Calculations with MACE 0.3.16 at the MACE-MPA-0 level supply the volume per atom and density of the 18 crystals of three elements assembled in the table.

| crystal | volume per atom (Å³) | density (g/cm³) |
|---|---|---|
| TiGe3O8 (Cmmm) | 9.934 | 5.48 |
| SrCeH6 (R-3m) | 10.373 | 4.68 |
| ZrWSi2 (Pmmm) | 15.914 | 8.64 |
| TaMoN2 (P-3m1) | 10.522 | 12.03 |
| Cu3SbTe4 (Fmm2) | 28.829 | 5.92 |
| ZrTi3C4 (Cmmm) | 11.005 | 5.34 |
| LuTaO4 (I4_1/amd) | 14.357 | 8.09 |
| Cd4SO3 (Pm-3m) | 15.327 | 7.17 |
| Mg5HgO6 (P2/m) | 10.514 | 5.50 |
| ScInO3 (cubic perovskite) | 13.722 | 5.03 |
| Si3Sn2C3 (P3m1) | 16.329 | 4.55 |
| Ga4BiSb3 (Pmm2) | 30.532 | 5.80 |
| WPbO5 (Pm) | 14.468 | 7.72 |
| Li6ZnO4 (P4_2/nmc) | 9.340 | 2.76 |
| NaVS2 (R3m) | 18.155 | 3.16 |
| Zr5Sb3As (P6_3/mcm) | 21.360 | 7.74 |
| ZnBeSe2 (P3m1) | 20.710 | 4.66 |
| LiPd2Sn (Heusler) | 15.990 | 8.79 |

Of the crystals in the table, TaMoN2 has the highest density, at 12.03 g/cm³, while Li6ZnO4 has the lowest, at 2.76 g/cm³. Knowing the density of a crystal in this set says little about its volume per atom, since the two vary without any evident pattern. Since density is the mean atomic mass divided by the volume per atom, it can be computed in g/cm³ by taking the mass in u, dividing by the volume in Å³, and multiplying by 1.6605. A similar density does not guarantee a similar volume per atom: SrCeH6 and ZnBeSe2, with 4.68 g/cm³ and 4.66 g/cm³, have volumes per atom of 10.373 Å³ and 20.710 Å³.